## Calculated band gap and effective electron mass for crystals that contain aluminium

Calculations with GLLB-SC in GPAW supplied the band gap and effective electron mass for the 9 crystals that contain aluminium listed here. Before these calculations, the structures were relaxed with a different method, PBEsol. Unlike the other columns, the mean atomic mass was not calculated but derived from each formula.

```
crystal   structure  band gap (eV)  electron mass (mₑ)  mean atomic mass (u)
Al2O3        P3_121           7.18                 0.5                    20
ScAl3N4        C2/m           4.18                 0.8                    23
Ga3AlN4       I-42m           3.82                 0.2                    37
Al2InBN4      P-42m           3.40                 0.3                    29
NaAlTe2      I4/mcm           2.66                 0.3                    76
AlGaAsP        P3m1           2.00                 0.3                    51
GaAl3As4      P-43m           1.90                 0.2                    56
BaAlSiH        P3m1           1.62                 0.4                    48
Al2GaSb3       P3m1           0.99                 0.1                    81
```

- Broadly speaking, band gap and mean atomic mass move in opposite directions in this table.
- One departure from the rule concerns NaAlTe2 and BaAlSiH. Although NaAlTe2 has the larger band gap (2.66 eV, compared with 1.62 eV), its mean atomic mass of 76 u is higher than the 48 u of BaAlSiH.
- The 4 crystals that contain gallium have a mean band gap of 2.18 eV, the others one of 3.81 eV.

Whether all of these crystals can be prepared is not something these calculations can settle, and several of them have so far existed only in theory.